Using VASP at the rSCAN level, the density and volume per atom were computed for 11 crystals of three elements, and the table below reports them. The mean atomic mass listed here is derived from the formula, not computed by the workflow.

| crystal | structure | density (g/cm³) | mean atomic mass (u) | volume per atom (Å³) |
|---|---|---|---|---|
| YPO4 | I4_1/amd | 4.288 | 31 | 11.9 |
| Ca3PbO | Pm-3m | 5.010 | 69 | 22.8 |
| W2MoN3 | P-6m2 | 13.720 | 84 | 10.2 |
| AlInBi2 | P-4m2 | 6.529 | 140 | 35.6 |
| LaSnPb2 | P4/mmm | 9.486 | 168 | 29.4 |
| AgSbTe2 | R-3m | 7.089 | 121 | 28.4 |
| Ba4CaO5 | I4/m | 5.652 | 67 | 19.7 |
| Ga3AsN4 | P3m1 | 5.655 | 43 | 12.5 |
| Ge4Se3S | Pm-3m | 5.380 | 70 | 21.6 |
| In3BN4 | P-43m | 6.845 | 51 | 12.5 |
| In2NiSn | P3m1 | 7.603 | 102 | 22.2 |

The two properties tend to move together: where the volume per atom is larger, the mean atomic mass is usually higher too. The tendency does not hold for Ba4CaO5 and W2MoN3. Here the crystal with the larger volume per atom is Ba4CaO5 (19.7 Å³ against 10.2 Å³), but the mean atomic mass of Ba4CaO5 (67 u) is lower than that of W2MoN3 (84 u). The largest volume per atom in this set belongs to AlInBi2 (35.6 Å³), and the smallest volume per atom belongs to W2MoN3 (10.2 Å³).